### Formation energy, density and volume per atom across crystals that contain silicon

Each of the 12 crystals that contain silicon below appears with its formation energy, density and volume per atom. The values come from calculations with PBE in VASP 6.6.1.

| crystal | structure | formation energy (eV/atom) | density (g/cm³) | volume per atom (Å³) |
|---|---|---|---|---|
| LiAgSiO3 | Pmm2 | −1.84 | 4.04 | 13.06 |
| Zr3Co2WSi3 | Amm2 | −0.74 | 7.82 | 15.56 |
| Ni5Pd3Si8 | Pm | −0.49 | 6.51 | 13.34 |
| PdPt5SiGe2 | Pm | −0.45 | 14.96 | 15.48 |
| FeCo2Si | Heusler | −0.36 | 7.56 | 11.09 |
| YMn6Si2Ge2Sn2 | P6/mmm | −0.26 | 7.19 | 15.23 |
| Fe4Si3Sn | R3 | −0.22 | 7.08 | 12.51 |
| SrMnSi2 | I4/mmm | −0.16 | 3.86 | 21.35 |
| Al8Si3C3 | Cm | 0.15 | 2.50 | 15.93 |
| Si3C5 | P3m1 | 0.22 | 3.16 | 9.47 |
| Si5Ge3PbC3 | P3m1 | 0.48 | 4.84 | 17.18 |
| SiGeAs8C4 | P-43m | 1.54 | 1.20 | 74.07 |

The density and the formation energy mostly move in opposite directions in this table. FeCo2Si and LiAgSiO3 run against this trend: FeCo2Si has the higher density (7.56 g/cm³ against 4.04 g/cm³), yet its formation energy is higher, −0.36 eV/atom against −1.84 eV/atom. We also find the reverse behaviour for YMn6Si2Ge2Sn2 and Ni5Pd3Si8: the density of YMn6Si2Ge2Sn2 (7.19 g/cm³) is higher than that of Ni5Pd3Si8 (6.51 g/cm³), but the formation energy of YMn6Si2Ge2Sn2 (−0.26 eV/atom) is higher than that of Ni5Pd3Si8 (−0.49 eV/atom). At the top of the range in formation energy stands SiGeAs8C4 with 1.54 eV/atom. At the bottom stands LiAgSiO3 with −1.84 eV/atom.